## Computed band gaps of selected crystals of two elements

Table contents: band gaps of 6 crystals of two elements, from r2SCAN+D3(BJ) calculations performed with GPAW. Unlike the other columns, the mean atomic mass follows from the chemical formula rather than from calculation.

| crystal | mean atomic mass (u) | band gap (eV) |
|---|---|---|
| In2O (Pn-3m) | 81.9 | 0.000 |
| VTe2 (CdI2 type) | 102.0 | 0.000 |
| NbSe2 (P-6m2) | 83.6 | 0.000 |
| Cu2O (Pn-3m) | 47.7 | 0.796 |
| MgCl2 (Pmma) | 31.7 | 5.237 |
| LiF (rock salt) | 13.0 | 10.207 |

In most cases the mean atomic mass is lower where the band gap is larger.